**Films that contain aluminium: mean nearest-neighbour distance, density of states near the Fermi level and surface energy**

The 10 films that contain aluminium in the table come with their mean nearest-neighbour distance, density of states near the Fermi level and surface energy. These are r2SCAN results from the unnamed code.

<table>
<tr><th>crystal</th><th>crystal structure</th><th>film</th><th>mean nearest-neighbour distance (Å)</th><th>DOS within 0.2 eV of the Fermi level (states/eV per atom)</th><th>surface energy (J/m²)</th></tr>
<tr><td>Al2NiCu(110)</td><td>P4/mmm</td><td>10.2 Å</td><td>2.47</td><td>0.3</td><td>1.5</td></tr>
<tr><td>Ti2AlN(11-20)</td><td>P6_3/mmc</td><td>7.5 Å</td><td>2.19</td><td>0.6</td><td>2.4</td></tr>
<tr><td>Hf2AlN(11-20)</td><td>P6_3/mmc</td><td>7.9 Å</td><td>2.30</td><td>0.5</td><td>2.2</td></tr>
<tr><td>Al2RhRu(110)</td><td>P4/mmm</td><td>4.2 Å</td><td>2.53</td><td>0.8</td><td>2.5</td></tr>
<tr><td>Zn2Al7(10-10)</td><td>P-31m</td><td>12.7 Å</td><td>2.74</td><td>0.4</td><td>1.0</td></tr>
<tr><td>Y2AlSi2(100)</td><td>Immm</td><td>10.2 Å</td><td>2.67</td><td>0.6</td><td>1.5</td></tr>
<tr><td>TaAlCo2(110)</td><td>Heusler</td><td>6.2 Å</td><td>2.49</td><td>0.6</td><td>2.8</td></tr>
<tr><td>Sr2AlO4(001)</td><td>I4/mmm</td><td>12.4 Å</td><td>2.09</td><td>1.1</td><td>0.7</td></tr>
<tr><td>Al3Ru4Mo(100)</td><td>I4/mmm</td><td>10.6 Å</td><td>2.56</td><td>0.6</td><td>2.6</td></tr>
<tr><td>AlCu(010)</td><td>C2/m</td><td>8.0 Å</td><td>2.47</td><td>0.3</td><td>1.4</td></tr>
</table>

In these crystals, surface energy and density of states near the Fermi level do not appear to be related in any clear way.